Mean nearest-neighbour distance, work function and density of states near the Fermi level of films with (100) faces

Here we look at 8 films with (100) faces. Their mean nearest-neighbour distance, work function and density of states near the Fermi level, given in the table, come from calculations with PBEsol carried out in VASP.

| crystal | crystal structure | film | mean nearest-neighbour distance (Å) | work function (eV) | DOS within 0.2 eV of the Fermi level (states/eV per atom) |
|---|---|---|---|---|---|
| Si3GeC2(100) | I-4m2 | 9.7 Å | 1.9552 | 4.50 | 0.1 |
| Ti3Nb3S2O10(100) | – | 10 Å, S at the surface | 2.0046 | 5.29 | 0.5 |
| Ti4CN(100) | I-4m2 | 6.2 Å | 2.0331 | 3.56 | 0.7 |
| Al3Cu4(100) | C2/m | 8.4 Å | 2.4902 | 4.49 | 0.3 |
| Zr2InNi2(100) | P4/mbm | 3.6 Å | 2.5164 | 3.68 | 1.2 |
| Lu2Al2SiGe(100) | Imm2 | 7.9 Å | 2.5875 | 3.72 | 0.4 |
| CuAu3Sn4(100) | C2/m | 5.4 Å | 2.6535 | 4.57 | 0.5 |
| GaIn2Te3(100) | C2/m | 19.2 Å | 2.9338 | 4.37 | 0.4 |

Of all the crystals in the table, GaIn2Te3(100) has the largest mean nearest-neighbour distance, 2.9338 Å, and Si3GeC2(100) the smallest, 1.9552 Å. In this set of crystals, knowing the work function tells us little about the mean nearest-neighbour distance.